# Crystals of space group Cmcm: volume per atom and shortest interatomic distance

This table contains 9 crystals of space group Cmcm with their volume per atom and shortest interatomic distance, calculated with PBEsol in the unnamed plane-wave code.

```
crystal  volume per atom (Å³)  shortest distance (Å)
ZrSi                    17.25                   2.43
ScSi                    17.64                   2.42
ZrSi2                   16.31                   2.41
HfSi2                   15.87                   2.41
TiSi2                   13.91                   2.39
Si                      21.57                   2.33
Ga2O3                    9.25                   1.95
Cr3C2                    8.68                   1.93
TiAl2O5                 10.16                   1.83
```

The largest value of volume per atom belongs to Si (21.57 Å³), the smallest to Cr3C2 (8.68 Å³). Shortest interatomic distance and volume per atom tend to rise together across the table. The tendency does not hold for ZrSi2 compared with Si. Although ZrSi2 has the larger shortest interatomic distance (2.41 Å, against 2.33 Å for Si), its volume per atom of 16.31 Å³ is smaller than the 21.57 Å³ of Si. For the 6 entries that contain silicon, the mean volume per atom is 17.09 Å³. It is 9.36 Å³ for all other entries.